Calculated densities of states near the Fermi level for crystals that contain nitrogen

Calculations with PBEsol in SIESTA 5.4.2 were carried out for 19 crystals that contain nitrogen, and the resulting densities of states near the Fermi level are collected in the table. All structures were relaxed with r2SCAN before these calculations were carried out. The column with the mean atomic mass is derived from the formula, not from the calculated results.

\begin{tabular}{lrr}
\hline
crystal & DOS within 0.2 eV of the Fermi level (states/eV per atom) & mean atomic mass (u) \\
\hline
Ti3V2N5 (Immm) & 0.63 & 31.55 \\
Ti2N (rutile) & 0.49 & 36.58 \\
Ti2NbN3 (I4/mmm) & 0.43 & 38.44 \\
Ti2MoN3 (P-3m1) & 0.51 & 38.95 \\
TiNbN2 (I4\_1/amd) & 0.46 & 42.20 \\
TiRuCN (P6\_3mc) & 0.44 & 43.74 \\
Zr2TiMoN4 (P2/m) & 0.34 & 47.79 \\
HfTiV2N4 (Pmm2) & 0.62 & 48.03 \\
HfTi2MoN4 (Pmm2) & 0.49 & 53.28 \\
NbN (WC type) & 0.12 & 53.46 \\
GaCu3N (Pm-3m) & 0.37 & 54.87 \\
Zr2Ta2VN5 (P-6m2) & 0.41 & 66.53 \\
ZrHfN2 (Pmmn) & 0.30 & 74.43 \\
Zr2Hf3N5 (C2/m) & 0.32 & 78.80 \\
Hf3Nb2N5 (C2/m) & 0.30 & 79.13 \\
Ta2MoCN2 (Amm2) & 0.18 & 82.98 \\
ZrHf3C2N2 (I4/mmm) & 0.22 & 84.84 \\
HfTa2NbN4 (Pmm2) & 0.41 & 86.17 \\
TaN (WC type) & 0.04 & 97.48 \\
\hline
\end{tabular}

Mean atomic mass and density of states near the Fermi level run roughly against each other: the crystals with a higher mean atomic mass mostly have a lower density of states near the Fermi level. Exceptions exist, such as HfTa2NbN4 compared with NbN. The mean atomic mass of HfTa2NbN4 (86.17 u) is higher than that of NbN (53.46 u), but its density of states near the Fermi level (0.41 states/eV per atom) is higher than 0.12 states/eV per atom.

Not all of these crystals are necessarily accessible in practice. Such calculations cannot show this, and some of the structures are hypothetical.